# Formation energy and elastic constant C12 of crystals of space group P3m1 that contain carbon

For 11 crystals of space group P3m1 that contain carbon we compute the formation energy and elastic constant C12 with MACE-MPA-0, using MACE 0.3.16, and collect the results in the table below.

| crystal | formation energy (eV/atom) | C12 (GPa) |
|---|---|---|
| Hf5NbC3N3 | −1.37 | 167 |
| HfTi3Al2C2 | −0.71 | 90 |
| TiMoCN | −0.63 | 199 |
| Ti4WMo3C4N4 | −0.62 | 200 |
| Si7GeC8 | −0.18 | 131 |
| NbSi4C5 | −0.14 | 107 |
| MoSi3C4 | −0.05 | 99 |
| NbSi3Ge2C2 | 0.06 | 101 |
| Mo2Si3C5 | 0.07 | 81 |
| Ge3Sn5C4 | 0.54 | 62 |
| GeSnPb7C7 | 1.22 | 62 |

As a rule, though not without exception, the crystals with the higher formation energy show the lower elastic constant C12. Si7GeC8 and HfTi3Al2C2 depart from the trend. With a formation energy of −0.18 eV/atom, Si7GeC8 exceeds HfTi3Al2C2 (−0.71 eV/atom), yet the elastic constant C12 of Si7GeC8, 131 GPa, is higher than that of HfTi3Al2C2, 90 GPa. Among these crystals, GeSnPb7C7 has the highest formation energy, 1.22 eV/atom, and Hf5NbC3N3 the lowest, −1.37 eV/atom.